## Calculated Debye temperature, isotopically pure lattice thermal conductivity at 300 K and volume per atom for crystals that contain aluminium

The values of Debye temperature, isotopically pure lattice thermal conductivity at 300 K and volume per atom shown here for 6 crystals that contain aluminium were obtained from calculations with PET-OMAD-S, run in UPET.

\begin{tabular}{lrrrr}
\hline
crystal & structure & elastic Debye temperature (K) & lattice thermal conductivity at 300 K, single isotopes (W/(m K)) & volume per atom (Å³) \\
\hline
AlBN2 & P-4m2 & 1153.9 & 112.4 & 8.1 \\
ScAl2GaN4 & R-3m & 889.3 & 10.8 & 9.3 \\
Sc2Al2InN5 & C2/m & 775.9 & 7.8 & 10.3 \\
Sc2AlInN4 & R-3m & 685.7 & 8.7 & 10.8 \\
Al2InN3 & I-4m2 & 600.2 & 84.8 & 12.0 \\
Al2InSbP2 & Cm & 324.0 & 18.1 & 24.5 \\
\hline
\end{tabular}

There is no exception here: the ordering by volume per atom is the ordering by Debye temperature turned around. The highest Debye temperature in the table belongs to AlBN2 (1153.9 K), the lowest to Al2InSbP2 (324.0 K).